For 13 crystals of space group I4mm that contain nitrogen, the transverse speed of sound, lattice parameter a, elastic constant C11 and maximum zone-centre phonon frequency without LO shift were calculated with MACE-MPA-0 in MACE. The values are collected in the following table.

```
crystal    transverse speed of sound (km/s)  a (Å)  C11 (GPa)  max. phonon at Γ, no LO shift (cm⁻¹)
ZrTi5CrN7                               4.6  3.041      414.7                                559.32
ZrHfTiN3                                3.8  3.174      443.2                                556.45
HfCrAlN3                                3.7  3.061      387.1                                603.07
HfNbVN3                                 3.4  3.087      465.3                                620.32
ZrVMoN3                                 3.4  3.087      440.5                                592.97
TiNb2CN2                                4.5  3.097      504.0                                614.85
Zr2VCN2                                 4.5  3.218      415.5                                616.26
HfTiNbN3                                3.5  3.119      461.0                                564.30
ZrHfCrN3                                3.3  3.176      386.6                                582.46
ZrHf3CN3                                3.8  4.561      577.4                                579.51
ZrHfNbN3                                3.5  3.196      454.2                                493.88
HfTiMoN3                                3.4  3.091      469.5                                592.08
HfTi2N2O                                3.5  3.074      421.2                                562.90
```

Of all entries, HfNbVN3 shows the highest maximum zone-centre phonon frequency without LO shift and ZrHfNbN3 the lowest, with values of 620.32 cm⁻¹ and 493.88 cm⁻¹. Here the maximum zone-centre phonon frequency without LO shift varies without clear regard to the transverse speed of sound. Of the crystals in the table, 3 contain vanadium. Their mean maximum zone-centre phonon frequency without LO shift is 609.85 cm⁻¹, against 570.88 cm⁻¹ for the others.